The table lists the elastic constant C33, elastic constant C12 and mean nearest-neighbour distance of 16 crystals of three elements. All values were calculated with PET-OMAD-S in UPET.

| crystal | C33 (GPa) | C12 (GPa) | mean nearest-neighbour distance (Å) |
|---|---|---|---|
| LiCdC12 (P6/mmm) | 119 | 132 | 1.6700 |
| In2PdSi2 (P-3m1) | 100 | 47 | 2.5734 |
| Al2W5Mo (P-4m2) | 479 | 125 | 2.5429 |
| In4BiP3 (I-42m) | 74 | 43 | 2.5917 |
| InCuAg2 (P3m1) | 152 | 83 | 2.7256 |
| GaSbP6 (R3m) | 50 | 41 | 2.3135 |
| Ga2PN (R3m) | 240 | 64 | 2.0625 |
| CuSn4As3 (P-6m2) | 93 | 105 | 2.7012 |
| Zr3Hf4N7 (R-3m) | 384 | 140 | 2.2415 |
| KAuF4 (I4/mcm) | 40 | 16 | 2.0601 |
| MgHgO2 (R-3m) | 403 | 47 | 2.0054 |
| BaMgAl3 (I-4m2) | 82 | 24 | 2.8737 |
| Ca2SbI (R-3m) | 39 | 19 | 3.1411 |
| Al6PN5 (P3m1) | 307 | 101 | 1.9292 |
| V2WP3 (P-62c) | 441 | 106 | 2.3851 |
| Ga3Sb2As (P3m1) | 116 | 37 | 2.5477 |

Crystals with a higher elastic constant C33 mostly have a higher elastic constant C12 as well. This is a tendency, not a strict rule. One exception is MgHgO2 compared with LiCdC12: MgHgO2 has the higher elastic constant C33 of the two (403 GPa against 119 GPa), yet its elastic constant C12 is lower (47 GPa against 132 GPa).

A mean elastic constant C33 of 68 GPa is obtained for the 3 crystals that contain antimony. The remaining crystals give 224 GPa. At the top of the range in elastic constant C33 stands Al2W5Mo, with 479 GPa. At the bottom stands Ca2SbI, with 39 GPa.